The table lists the calculated band gaps of 10 crystals of four elements, obtained at the optB88-vdW level with SIESTA 5.4.2. The atomic positions and cells came from an earlier relaxation with HSE06. Unlike the other columns, the mean atomic mass required no calculation beyond the formula.

```
crystal     structure  mean atomic mass (u)  band gap (eV)
Mg2ScCuS4        Pmm2                    36            0.7
Mg2ScCuS4        Amm2                    36            0.5
Mg2ScCuS4       I-42m                    36            2.1
MgMnW2O8           P2                    48            1.4
MgMnW2O8          P-1                    48            1.5
NbAlPb2O6       Fm-3m                    63            2.6
TaVBi2O8         P2/c                    65            2.8
TaVBi2O8        I-4m2                    65            2.9
ZnCu2SiTe4      I-42m                    91            0.3
ZrMnIrGe        F-43m                   103            0.3
```

For the 5 crystals that contain oxygen, the average band gap was 2.2 eV. The remaining crystals averaged 0.8 eV. Across these crystals, the band gap and the mean atomic mass appeared to vary independently.